### Computed lattice parameter c and lattice parameter b across crystals of space group F222 that contain germanium

For 15 crystals of space group F222 that contain germanium, the lattice parameter c and lattice parameter b were calculated with r2SCAN using VASP, and the table gives the results.

| crystal | c (Å) | b (Å) |
|---|---|---|
| TiSiGe | 8.645 | 8.4262 |
| TiTaSi2Ge2 | 8.671 | 8.5105 |
| TaSiGe | 8.787 | 8.6748 |
| TiVSi2Ge2 | 8.551 | 8.2958 |
| TiMoSi2Ge2 | 8.590 | 8.5113 |
| VSiGe | 8.482 | 8.2335 |
| TiNbSi2Ge2 | 8.700 | 8.5052 |
| NbMoSi2Ge2 | 8.673 | 8.6286 |
| TiTaGe4 | 8.802 | 8.6780 |
| TiNbGe4 | 8.834 | 8.6990 |
| TaNbGe4 | 8.871 | 8.8252 |
| ZrSiGe | 9.076 | 8.8301 |
| HfSiGe | 8.980 | 8.7452 |
| TiVGe4 | 8.666 | 8.5171 |
| VMoSi2Ge2 | 8.522 | 8.4391 |

Of all entries, ZrSiGe reaches the largest lattice parameter c (9.076 Å) and VSiGe the smallest (8.482 Å). In most pairs, the crystal with the larger lattice parameter b also has the larger lattice parameter c. TiVGe4 and TiNbSi2Ge2 run against this tendency: TiVGe4 has the larger lattice parameter b (8.5171 Å against 8.5052 Å), yet its lattice parameter c is smaller, 8.666 Å against 8.700 Å.